Comparing crystals with the wurtzite structure by lattice parameter c and transverse speed of sound

Each row of the table is one of 8 crystals with the wurtzite structure, with its lattice parameter c and transverse speed of sound as obtained from SevenNet-l3i5+D3(BJ) calculations in SevenNet.

| crystal | c (Å) | transverse speed of sound (km/s) |
|---|---|---|
| GaAs | 6.58 | 2.27 |
| InAs | 7.05 | 1.94 |
| SiC | 5.04 | 6.15 |
| CdTe | 7.57 | 1.34 |
| CdSe | 7.09 | 1.46 |
| CdS | 6.79 | 1.63 |
| AlAs | 6.56 | 2.83 |
| ZnO | 5.27 | 2.59 |

The two ends of the transverse speed of sound column are SiC, whose value of 6.15 km/s is the highest, and CdTe, whose value of 1.34 km/s is the lowest. The transverse speed of sound mostly runs against the lattice parameter c, so that a larger lattice parameter c tends to come with a lower transverse speed of sound. One exception is InAs compared with CdS: its lattice parameter c is larger, 7.05 Å against 6.79 Å, but its transverse speed of sound of 1.94 km/s is higher than the 1.63 km/s of CdS. If only the 3 crystals that contain cadmium are considered, the mean transverse speed of sound is 1.48 km/s. The remaining crystals give a mean of 3.16 km/s.